Crystals with the rock-salt structure: Poisson's ratio, minimum direct gap and lattice parameter a

For 7 crystals with the rock-salt structure, Poisson's ratio, minimum direct gap and lattice parameter a were computed with SIESTA at the PW91 level and are collected below.

| crystal | Poisson's ratio | minimum direct gap (eV) | a (Å) |
|---|---|---|---|
| MgO | 0.166 | 4.28 | 4.278 |
| MgSe | 0.215 | 2.36 | 5.539 |
| MgTe | 0.223 | 2.03 | 6.008 |
| KF | 0.249 | 6.05 | 5.404 |
| PbSe | 0.259 | 0.57 | 6.248 |
| RbF | 0.263 | 5.65 | 5.715 |
| CsF | 0.301 | 5.70 | 6.055 |

We find the lowest Poisson's ratio for MgO, 0.166, and the highest for CsF, 0.301. In general, lattice parameter a and Poisson's ratio rise together in this set.

This does not hold for MgSe and KF: MgSe has the larger lattice parameter a (5.539 Å against 5.404 Å), but its Poisson's ratio is lower (0.215 against 0.249). A mean Poisson's ratio of 0.201 is found for the 3 crystals that contain magnesium. The remaining crystals average 0.268. Despite similar lattice parameters a, 6.008 Å for MgTe and 6.055 Å for CsF, their Poisson's ratios differ clearly: 0.223 against 0.301. Down the group in the series KF 0.249, RbF 0.263, CsF 0.301, Poisson's ratio rises at each step.